For 10 films that contain antimony the table gives surface energy, electron affinity and ionisation energy, each value calculated at the PBEsol level with VASP 6.6.1.

```
crystal               crystal structure    film  surface energy (J/m²)  electron affinity (eV)  ionisation energy (eV)
Y2CoAgSb2(11-20)                    R3m   9.1 Å                  1.198                   3.477                    3.61
SrHfBiSb(11-20)                     R3m   8.5 Å                  0.780                   3.703                    3.74
CaGaAgSb2(11-20)                   P3m1   6.8 Å                  0.504                   3.949                    4.07
GaSb(11-20)                    wurtzite  12.9 Å                  0.493                   3.963                    4.62
Al2Ga3SbAs3N3(10-10)               P31m  15.4 Å                 −0.539                   4.210                    4.74
AlIn2Sb2P(010)                     Imm2  11.0 Å                  0.556                   4.262                    4.51
GaInSbAs(11-20)                    P3m1   6.5 Å                  0.502                   4.396                    5.05
AlGa2InSb4(11-20)                  P3m1   6.6 Å                  0.483                   4.505                    4.96
LaSbTe(100)                      P4/nmm   4.4 Å                  0.637                   4.833                    4.92
Al3SbAs2(11-20)                    P3m1   6.2 Å                  0.730                   5.097                    5.15
```

Al3SbAs2(11-20) comes out with the highest ionisation energy in the table, 5.15 eV, while Y2CoAgSb2(11-20) has the lowest, 3.61 eV. There is a tendency here: where the ionisation energy is higher, the electron affinity is usually larger too. The tendency does not hold for every pair. GaInSbAs(11-20) has the higher ionisation energy (5.05 eV against 4.92 eV for LaSbTe(100)), yet its electron affinity of 4.396 eV is smaller than that of LaSbTe(100), at 4.833 eV. The 3 crystals that contain arsenic have a mean ionisation energy of 4.98 eV, while the others average 4.35 eV.